### Computed mean nearest-neighbour distance, band gap, electron affinity and ionisation energy for sheets that contain germanium

The table below holds the mean nearest-neighbour distance, band gap, electron affinity and ionisation energy of 7 sheets that contain germanium, obtained from rev-vdW-DF2 calculations performed in VASP 6.6.1.

```
crystal                          form  mean nearest-neighbour distance (Å)  band gap (eV)  electron affinity (eV)  ionisation energy (eV)
CrGeTe3                      2 layers                                 2.61          0.279                   4.856                     5.1
Ge2Sb2S5  parallel, S over a deeper S                                 2.69          0.468                   5.099                     5.6
Sc2Ge2S5                     2 layers                                 2.60          0.993                   5.193                     6.2
Ge4SeS3                  single layer                                 2.45          1.138                   3.628                     4.8
GeC                parallel, C over C                                 1.87          1.359                   3.505                     4.9
GeAs                     single layer                                 2.47          1.367                   3.987                     5.4
GeO                      single layer                                 2.09          2.192                   3.526                     5.7
```

At the extremes of band gap lie GeO, with 2.192 eV, and CrGeTe3, with 0.279 eV. A larger mean nearest-neighbour distance mostly goes with a smaller band gap. The trend does not hold for Ge2Sb2S5 and CrGeTe3. Although the mean nearest-neighbour distance of Ge2Sb2S5 is larger (2.69 Å versus 2.61 Å), its band gap, 0.468 eV, is larger than that of CrGeTe3, 0.279 eV.